## Calculated elastic constant C12, c-axis lattice thermal conductivity at 300 K and elastic constant C13 of crystals of two elements

For 9 crystals of two elements, the table gives elastic constant C12, c-axis lattice thermal conductivity at 300 K and elastic constant C13 as calculated with PET-OMat-S+D3(BJ) in UPET 0.3.1.

```
crystal  structure  C12 (GPa)  c-axis lattice thermal conductivity at 300 K (W/(m K))  C13 (GPa)
WS2       P6_3/mmc         46                                                    3.05      12.88
ZnO       wurtzite        111                                                   54.41     100.33
HfS2     CdI2 type         30                                                    3.00      10.23
InSe           R3m         22                                                    1.45      13.81
WSe2      P6_3/mmc         43                                                    2.62      17.70
SnO2        rutile        313                                                   51.37     133.52
InN       wurtzite         97                                                  124.34      84.03
ZrS2     CdI2 type         29                                                    3.58      11.42
MoSe2     P6_3/mmc         47                                                    3.00      16.34
```

At the top of the range, InN reaches a c-axis lattice thermal conductivity at 300 K of 124.34 W/(m K). At the bottom stands InSe with 1.45 W/(m K). On the whole, the crystals with a higher elastic constant C12 are also those with a higher c-axis lattice thermal conductivity at 300 K, with some exceptions. MoSe2 runs against this: its elastic constant C12 is higher than that of ZrS2 (47 GPa against 29 GPa), yet its c-axis lattice thermal conductivity at 300 K, 3.00 W/(m K), is lower than the 3.58 W/(m K) of ZrS2. SnO2 and InN also go against the tendency. The elastic constant C12 of SnO2 is higher, 313 GPa compared with 97 GPa, but the c-axis lattice thermal conductivity at 300 K of SnO2 is lower, 51.37 W/(m K) compared with 124.34 W/(m K). The 3 crystals that contain selenium have a mean c-axis lattice thermal conductivity at 300 K of 2.36 W/(m K), the others one of 39.96 W/(m K).